Table of crystals of space group I4_1/a with maximum zone-centre phonon frequency without LO shift and lattice parameter a

This table covers 13 crystals of space group I4_1/a. For each crystal it gives the maximum zone-centre phonon frequency without LO shift and lattice parameter a. The values come from calculations with PET-OMAD-S in UPET 0.3.1.

```
crystal,"max. phonon at Γ, no LO shift (cm⁻¹)",a (Å)
WAsSe4,227,6.39
BaMoSe4,358,6.52
WPbS4,462,6.18
BaMoS4,495,6.30
NiAu2O4,610,5.46
BiSbO4,670,5.33
SbAsO4,739,5.06
LaAsO4,788,5.27
YTaO4,792,5.17
VAlO4,846,4.47
HfSiO4,876,4.71
BaMoO4,877,5.59
CaWO4,897,5.22
```

No crystal in the table has a maximum zone-centre phonon frequency without LO shift above that of CaWO4, which is 897 cm⁻¹. No crystal has one below that of WAsSe4, which is 227 cm⁻¹. Compare the lattice parameter a with the maximum zone-centre phonon frequency without LO shift. Where the lattice parameter a is larger, the maximum zone-centre phonon frequency without LO shift tends to be lower. An exception is BaMoO4. Its lattice parameter a of 5.59 Å is larger than the 5.06 Å of SbAsO4. Its maximum zone-centre phonon frequency without LO shift of 877 cm⁻¹ is higher than the 739 cm⁻¹ of SbAsO4.